## Minimum direct gap, surface energy and electron affinity in films with (0001) faces that contain oxygen

Here we collect the minimum direct gap, surface energy and electron affinity of 14 films with (0001) faces that contain oxygen. The values come from calculations with PBEsol, run in the unnamed plane-wave code.

| crystal | crystal structure | film | minimum direct gap (eV) | surface energy (J/m²) | electron affinity (eV) |
|---|---|---|---|---|---|
| Y2O3(0001) | P-3m1 | 5.8 Å | 4.1 | 0.9 | 2.492 |
| GeO2(0001) | P3_221 | 7.6 Å | 2.8 | 0.8 | 5.448 |
| InCu3O2(0001) | R-3m | 6.5 Å | 0.9 | 0.1 | 3.892 |
| SnO2(0001) | P3_121 | 6.3 Å | 1.5 | 0.8 | 6.406 |
| SiO2(0001) | P3_221 | 16.3 Å | 3.9 | 2.4 | 4.565 |
| TiZnO3(0001) | R-3 | 4.6 Å | 3.2 | 0.7 | 3.213 |
| Sc2O3(0001) | P-3m1 | 16.6 Å | 4.0 | 0.6 | 3.237 |
| In2O3(0001) | R-3c | 14.5 Å | 1.2 | 1.2 | 5.194 |
| MgNiO3(0001) | R-3 | 18.0 Å | 0.7 | 0.8 | 6.440 |
| LiNbO3(0001) | R-3 | 9.5 Å | 4.0 | 0.3 | 2.729 |
| MgTiO3(0001) | R-3 | 4.6 Å | 3.5 | 1.2 | 1.500 |
| LaOF(0001) | R-3m | 20.1 Å | 4.0 | 0.9 | 1.598 |
| GaInO3(0001) | R-3 | 14.1 Å | 1.7 | 1.2 | 4.485 |
| La2O3(0001) | P-3m1 | 6.0 Å | 4.0 | 0.8 | 1.695 |

In most cases, a larger electron affinity comes with a smaller minimum direct gap. GeO2(0001) and InCu3O2(0001) break the pattern. The electron affinity is 5.448 eV for GeO2(0001) and 3.892 eV for InCu3O2(0001). The minimum direct gap is 2.8 eV for GeO2(0001) and 0.9 eV for InCu3O2(0001), so that of GeO2(0001) is larger. Of all crystals here, MgNiO3(0001) has the largest electron affinity, with 6.440 eV. At the other end is MgTiO3(0001), with 1.500 eV. SiO2(0001) and GaInO3(0001) match closely in electron affinity (4.565 eV, 4.485 eV). Yet the minimum direct gap of SiO2(0001) is 3.9 eV, while that of GaInO3(0001) is 1.7 eV.